## Computed maximum gap near the Fermi level and maximum shift of a host atom of selected point defects in crystals that contain boron

The following table summarises the maximum gap near the Fermi level and maximum shift of a host atom of 11 point defects in crystals that contain boron, each calculated with PBEsol as implemented in GPAW.

| crystal | crystal structure | defect | max. gap near the Fermi level (eV) | max. shift of a host atom (Å) |
|---|---|---|---|---|
| AlBP2 | P3m1 | B-on-Al antisite (site 1 of 3), cell of 48 atoms | 0.33 | 0.45 |
| BP | zinc blende | P vacancy, cell of 53 atoms | 0.70 | 0.13 |
| NaBH4 | P4_2/nmc | H vacancy, cell of 23 atoms | 2.62 | 0.15 |
| B4AsP3 | Amm2 | Cu interstitial, cell of 33 atoms | 0.97 | 0.11 |
| GaBSbAs | R3m | As vacancy, cell of 27 atoms | 0.43 | 0.54 |
| B12AsP | R3m | B-on-P antisite, cell of 56 atoms | 2.23 | 0.21 |
| BN | – | N-on-B antisite, sheet, cell of 32 atoms | 3.17 | 0.09 |
| AlBN2 | P3m1 | B-on-Al antisite (site 2 of 2), −2% biaxial strain in the (0001) plane, cell of 32 atoms | 3.41 | 0.27 |
| NaBF4 | Cmcm | Na vacancy, cell of 35 atoms | 8.11 | 0.08 |
| B2CS | R3m | H interstitial, cell of 29 atoms | 0.82 | 0.53 |
| Ga5BAs6 | Pmm2 | B-on-As antisite (site 1 of 4), cell of 24 atoms | 0.32 | 0.37 |

In most cases, a larger maximum gap near the Fermi level goes together with a smaller maximum shift of a host atom. The trend does not hold for the B-on-Al antisite in AlBN2 and the Cu interstitial in B4AsP3. Although the B-on-Al antisite in AlBN2 has the larger maximum gap near the Fermi level of the two (3.41 eV against 0.97 eV), its maximum shift of a host atom is larger than that of the Cu interstitial in B4AsP3 (0.27 Å against 0.11 Å). The maximum shift of a host atom is largest for the As vacancy in GaBSbAs (0.54 Å) and smallest for the Na vacancy in NaBF4 (0.08 Å).